## Results for films with (11-20) faces: surface energy, density of states near the Fermi level and band gap

Calculated surface energy, density of states near the Fermi level and band gap for 10 films with (11-20) faces are tabulated here. Method: PBE, program: Quantum ESPRESSO.

| crystal | crystal structure | film | surface energy (J/m²) | DOS within 0.2 eV of the Fermi level (states/eV per atom) | band gap (eV) |
|---|---|---|---|---|---|
| RuMo(11-20) | WC type | 8.3 Å | 2.59 | 1.1 | 0.000 |
| NbN(11-20) | NiAs type | 8.9 Å | 2.51 | 0.4 | 0.000 |
| Ti2AlN(11-20) | P6_3/mmc | 4.5 Å | 2.17 | 0.6 | 0.000 |
| VCoP2(11-20) | P6_3/mmc | 8.2 Å | 1.94 | 0.7 | 0.000 |
| HfMoN2(11-20) | P-6m2 | 6.0 Å | 1.51 | 0.9 | 0.000 |
| Co2NiSiGe(11-20) | P-6m2 | 3.8 Å | 1.50 | 1.0 | 0.000 |
| ScAlAs2(11-20) | R-3m | 5.7 Å | 1.05 | 0.5 | 0.000 |
| SiGeC(11-20) | P3m1 | 6.7 Å | 0.83 | 0.3 | 0.000 |
| ScV2BrN2(11-20) | P-6m2 | 6.2 Å | 0.60 | 0.7 | 0.000 |
| Ni2SeS(11-20) | P-6m2 | 3.6 Å | 0.09 | 1.0 | 0.000 |

Across these entries the density of states near the Fermi level and the surface energy vary without a clear pattern between them.